Calculations with LAK, carried out in VASP, gave the effective electron mass and band gap of 8 crystals of space group P3m1 shown in the table. The geometries used here were taken from earlier relaxations with PBE. Unlike the other columns, the mean atomic mass was derived from the chemical formula rather than from the calculations.

| crystal | electron mass (mₑ) | mean atomic mass (u) | band gap (eV) |
|---|---|---|---|
| SnPb2Se2S | 0.179 | 121 | 0.69 |
| Cd4Te2SeS | 0.121 | 102 | 0.70 |
| InAgPCl | 0.174 | 72 | 1.52 |
| LiYTeSe | 0.588 | 76 | 1.54 |
| MgZn2SeS2 | 0.218 | 50 | 2.65 |
| LaLu2AlO6 | 0.523 | 61 | 3.70 |
| LaY2ScO6 | 1.293 | 46 | 4.07 |
| LaLuO3 | 1.188 | 72 | 4.76 |

A tendency was seen for the band gap to be larger in crystals with a larger effective electron mass. Compared with Cd4Te2SeS, SnPb2Se2S had a larger effective electron mass (0.179 mₑ against 0.121 mₑ) but a smaller band gap (0.69 eV against 0.70 eV), contrary to the trend. With 4.76 eV, LaLuO3 showed the largest band gap of all entries. At the other end, the band gap of SnPb2Se2S was 0.69 eV. The mean band gap was 4.18 eV among the 3 crystals that contain lanthanum and 1.42 eV among those that did not.